Table of elastic constant C13 and longitudinal speed of sound for crystals that contain magnesium

The table lists the elastic constant C13 and longitudinal speed of sound of 18 crystals that contain magnesium, calculated with r2SCAN in the unnamed plane-wave code. The mean atomic mass is not a calculated result but follows from the formula. Such calculations leave open whether all of these crystals can be made. Several exist only on paper.

| crystal | structure | mean atomic mass (u) | C13 (GPa) | longitudinal speed of sound (km/s) |
|---|---|---|---|---|
| Mg2SiSnO6 | R3 | 29 | 76.9 | 8.029 |
| Mg2SiSnN4 | I-4 | 31 | 134.3 | 7.937 |
| MgHfAl2O6 | R3 | 35 | 96.4 | 7.524 |
| MgHfN2 | P3m1 | 58 | 74.5 | 6.073 |
| CaMgHf2P4 | P4/mmm | 68 | 38.8 | 5.741 |
| MgCdS2 | P-3m1 | 50 | 43.7 | 5.246 |
| MgGaInS4 | R3m | 48 | 63.3 | 5.154 |
| MgCdS2 | P-4m2 | 50 | 53.0 | 4.950 |
| Mg6Se5S | R3 | 48 | 35.7 | 4.924 |
| LaMg2Ge2 | P-3m1 | 67 | 39.6 | 4.679 |
| Mg6TeSe5 | P3m1 | 56 | 32.5 | 4.519 |
| MgZnSe2 | P3m1 | 62 | 36.0 | 4.496 |
| Mg3Sb2 | P-3m1 | 63 | 21.4 | 4.223 |
| Mg3Te2Se | P3m1 | 68 | 26.4 | 4.074 |
| MgSn2As2 | R-3m | 82 | 28.3 | 4.012 |
| MgTe | R3m | 76 | 25.0 | 3.849 |
| YMgAg | P-62m | 74 | 40.0 | 3.812 |
| Mg2Cd3Te5 | I-4m2 | 102 | 33.4 | 3.423 |

Crystals with a higher mean atomic mass mostly have a lower longitudinal speed of sound. One exception is CaMgHf2P4. Its mean atomic mass is higher than that of Mg6TeSe5, 68 u against 56 u, but its longitudinal speed of sound is higher, 5.741 km/s against 4.519 km/s. The longitudinal speed of sound is highest for Mg2SiSnO6 and lowest for Mg2Cd3Te5, at 8.029 km/s and 3.423 km/s.